### Point defects in crystals that contain aluminium, calculated change in volume per atom and maximum gap near the Fermi level

The following table contains calculated change in volume per atom and maximum gap near the Fermi level for 12 point defects in crystals that contain aluminium. The calculations used r2SCAN as implemented in the unnamed code.

```
crystal,crystal structure,defect,change in volume (%),max. gap near the Fermi level (eV)
AlIn3S6,R3,"Pb-doped, cell of 40 atoms",3.3,0.6
AlP,zinc blende,"V-doped, cell of 54 atoms",0.2,1.2
Al2AsP,Pm,"Bi-doped, cell of 48 atoms",1.4,1.4
GaAlN2,P3m1,"Se-doped, cell of 48 atoms",3.8,2.3
AlGa5N6,P3m1,"Pb-doped, cell of 48 atoms",2.5,1.6
Al8SbAs7,C2,"Ga-doped, cell of 32 atoms",-0.1,1.6
AlGaIn2O6,P-6m2,"Sn-doped, cell of 30 atoms",1.2,2.3
ScAlInN3,P-3m1,"Ti-doped, cell of 48 atoms",-0.6,1.6
AlCu2BS4,I-4,"Sn-doped, cell of 32 atoms",3.0,0.9
AlAg2BS4,I-4,"Ga-doped, cell of 40 atoms",2.7,2.5
Al5Ga3AsP7,R3m,"Zn-doped, cell of 48 atoms",-0.1,1.5
Al3GaIn2N6,P3m1,"S-doped, cell of 36 atoms",3.9,1.1
```

The largest and smallest values of the maximum gap near the Fermi level are those of Ga-doped AlAg2BS4 (2.5 eV) and Pb-doped AlIn3S6 (0.6 eV). The maximum gap near the Fermi level does not vary in any consistent way with the change in volume per atom among these crystals.